# Mean nearest-neighbour distance and work function of films that contain tantalum, computed values

For 9 films that contain tantalum, the mean nearest-neighbour distance and work function given here were obtained from PBE calculations carried out with the unnamed plane-wave code.

\begin{tabular}{lrrrr}
\hline
crystal & crystal structure & film & mean nearest-neighbour distance (Å) & work function (eV) \\
\hline
TaW(010) & Cmmm & 6.9 Å & 2.76 & 4.80 \\
Ti3Ta2Mo5(010) & – & 12 Å, Ta at the surface & 2.68 & 4.75 \\
Ta2Mo3(010) & Fmmm & 9.2 Å & 2.72 & 4.62 \\
Ta2Ni5Pd5Si5Ge3(100) & – & 8 Å, Ta at the surface & 2.38 & 4.35 \\
Ta4Mo2SiC5(100) & – & 10 Å, Mo at the surface & 2.14 & 4.33 \\
Ta2NbC3(10-10) & P-3m1 & 8.2 Å & 2.09 & 4.23 \\
Ta3V2N5(11-20) & – & 7 Å, V at the surface & 2.10 & 4.00 \\
Ti3Ta3Cu2Ru4(10-10) & P-3m1 & 3.8 Å & 2.47 & 3.93 \\
TiTaC2(110) & P4/mmm & 6.6 Å & 2.15 & 3.65 \\
\hline
\end{tabular}

There is a general tendency for the work function to be larger in crystals whose mean nearest-neighbour distance is larger. Ti3Ta3Cu2Ru4(10-10) and Ta4Mo2SiC5(100) go against this: Ti3Ta3Cu2Ru4(10-10) has the larger mean nearest-neighbour distance of the two (2.47 Å against 2.14 Å), yet its work function is smaller (3.93 eV against 4.33 eV). The comparison of TiTaC2(110) with Ta2NbC3(10-10) yields an exception too, because the mean nearest-neighbour distance of TiTaC2(110) is larger (2.15 Å against 2.09 Å) and yet its work function is smaller, 3.65 eV as opposed to 4.23 eV for Ta2NbC3(10-10).